## Ionisation energy, band gap and electron affinity of films with (0001) faces that contain oxygen

Each row of the table belongs to one of 7 films with (0001) faces that contain oxygen and shows its ionisation energy, band gap and electron affinity, as GPAW calculates them with LDA. PBE provides the relaxed crystal structures that these calculations start from.

```
crystal       crystal structure    film  ionisation energy (eV)  band gap (eV)  electron affinity (eV)
Al2O3(0001)                R-3c  13.1 Å                     6.8          4.770                   2.059
MgGeO3(0001)                R-3  18.6 Å                     6.2          3.456                   2.747
AlGaO3(0001)                R-3   8.9 Å                     6.9          3.432                   3.459
SiO2(0001)               P3_221   5.5 Å                     8.6          3.375                   5.187
GeO2(0001)               P3_221   9.6 Å                     8.6          3.349                   5.227
Ga2O3(0001)                R-3c   9.1 Å                     7.2          2.563                   4.646
SnO2(0001)               P3_221  10.6 Å                     7.8          1.626                   6.164
```

Of all entries, SnO2(0001) has the largest electron affinity, at 6.164 eV, and Al2O3(0001) the smallest electron affinity, at 2.059 eV. Crystals with a larger band gap mostly have a smaller electron affinity. Compare SiO2(0001) with Ga2O3(0001): the band gap is 3.375 eV for SiO2(0001) and 2.563 eV for Ga2O3(0001), while the electron affinity is 5.187 eV and 4.646 eV. So the crystal with the larger band gap here has the larger electron affinity. A similar band gap, 3.432 eV for AlGaO3(0001) and 3.375 eV for SiO2(0001), does not bring a similar electron affinity. The values are 3.459 eV and 5.187 eV.